### Minimum optical phonon frequency and volume per atom in a set of crystals of three elements

The table lists 16 crystals of three elements with their minimum optical phonon frequency and volume per atom. All values were calculated with PET-OMat-S+D3(BJ) in UPET.

\begin{tabular}{lrrr}
\hline
crystal & structure & min. optical phonon at Γ (cm⁻¹) & volume per atom (Å³) \\
\hline
AlGa4As5 & I-4 & 84.0 & 22.92 \\
AlIn4As5 & I-4m2 & 42.5 & 27.29 \\
Sr2PdO3 & Immm & -128.6 & 15.06 \\
WMoS4 & P-6m2 & 25.6 & 17.56 \\
LaInSe3 & Pnma & 37.5 & 26.06 \\
BiSeS & C2/m & 12.1 & 24.66 \\
BiSbSe3 & R3m & 47.8 & 27.37 \\
Al4PN3 & P-6m2 & -413.2 & 17.42 \\
MoTeSe & Pnma & 22.9 & 22.35 \\
VSn4S10 & C2/m & -77.0 & 21.54 \\
CaMgSi & Pnma & 125.7 & 21.84 \\
CsMgSb & P4/nmm & 53.8 & 35.23 \\
ScCuTe2 & P3m1 & 70.0 & 25.06 \\
WMoO4 & P-6m2 & 22.2 & 11.56 \\
HfSiC2 & P-4m2 & 194.4 & 12.96 \\
GaInTe2 & P6\_3mc & 18.8 & 32.52 \\
\hline
\end{tabular}

Do not look for a pattern between minimum optical phonon frequency and volume per atom here. The table shows none. CsMgSb has the largest volume per atom in the table, at 35.23 Å³. WMoO4 has the smallest volume per atom, at 11.56 Å³.

Some frequencies in the table are negative. By convention these are imaginary frequencies. Where one appears, the structure is not stable in this form.